# Point defects in crystals that contain zinc and their calculated maximum gap near the Fermi level and maximum shift of a host atom

Calculations with LDA in VASP provide the maximum gap near the Fermi level and maximum shift of a host atom of the 13 point defects in crystals that contain zinc compiled below.

```
crystal	crystal structure	defect	max. gap near the Fermi level (eV)	max. shift of a host atom (Å)
MgZn2CdO4	P3m1	H interstitial, cell of 33 atoms	0.5	0.43
MgZnO2	P3m1	O vacancy (next to 1 Mg and 3 Zn), +1.5% biaxial strain in the (0001) plane, cell of 35 atoms	2.0	0.22
Zn2Cd2SeS3	Pmm2	S vacancy (next to 2 Cd and 2 Zn), cell of 31 atoms	1.6	0.64
Zn2GeSnO6	R3	Ge-on-Sn antisite, cell of 40 atoms	2.0	0.19
Mg3Zn5O8	Amm2	Zn vacancy (site 1 of 3), cell of 31 atoms	1.7	0.19
MgZnF4	Cmmm	Zn-on-Mg antisite, cell of 24 atoms	4.3	0.06
ZnIn2S4	spinel	In-on-Zn antisite, cell of 28 atoms	1.1	0.11
MgZnCdHgTe4	I-4	Cd vacancy, cell of 31 atoms	0.8	0.32
Zn2BeS3	P3m1	Be interstitial, cell of 25 atoms	0.9	1.05
ScZnAlO4	Imma	Al-on-Sc antisite, cell of 28 atoms	3.5	0.15
MgZnSn2O6	R3	Zn-on-Sn antisite (site 2 of 2), cell of 40 atoms	2.0	0.13
MgZn3O4	P3m1	O interstitial, cell of 33 atoms	1.0	0.85
ZnCd3S4	P3m1	Cd vacancy (site 3 of 3), −2.4% biaxial strain in the (0001) plane, cell of 31 atoms	1.1	0.25
```

Across the table, maximum shift of a host atom and maximum gap near the Fermi level tend to run in opposite directions: crystals with a larger maximum shift of a host atom mostly have a smaller maximum gap near the Fermi level. Comparing the O vacancy in MgZnO2 with the In-on-Zn antisite in ZnIn2S4 gives a counterexample. The maximum shift of a host atom of the O vacancy in MgZnO2 (0.22 Å) exceeds that of the In-on-Zn antisite in ZnIn2S4 (0.11 Å), while the maximum gap near the Fermi level of the O vacancy in MgZnO2 (2.0 eV) is larger than that of the In-on-Zn antisite in ZnIn2S4 (1.1 eV). The Be interstitial in Zn2BeS3 has the largest maximum shift of a host atom in the table (1.05 Å), and the Zn-on-Mg antisite in MgZnF4 the smallest maximum shift of a host atom (0.06 Å).